**Table of shear modulus and volume per atom: crystals of space group P31m**

This table holds calculated shear modulus and volume per atom for 8 crystals of space group P31m. The method was GFN1-xTB, and the program was tblite 0.8.0.

```
crystal	shear modulus (GPa)	volume per atom (Å³)
B6AsP2N3	157.3	9.23
ZrSi5C6	86.5	11.99
Al3Ga2BAs6	34.8	20.66
Al5InP6	33.4	22.29
AlGa5As6	28.5	23.62
AlGa2In3As3P3	25.6	24.07
Si6GeSn5	24.5	26.31
In6SbAs2P3	17.6	28.10
```

Volume per atom ranges from 9.23 Å³ for B6AsP2N3 to 28.10 Å³ for In6SbAs2P3. Sorted by volume per atom, the crystals stand in exactly the reverse order of that by shear modulus. The 3 crystals that contain indium have a mean volume per atom of 24.82 Å³, the others one of 18.36 Å³.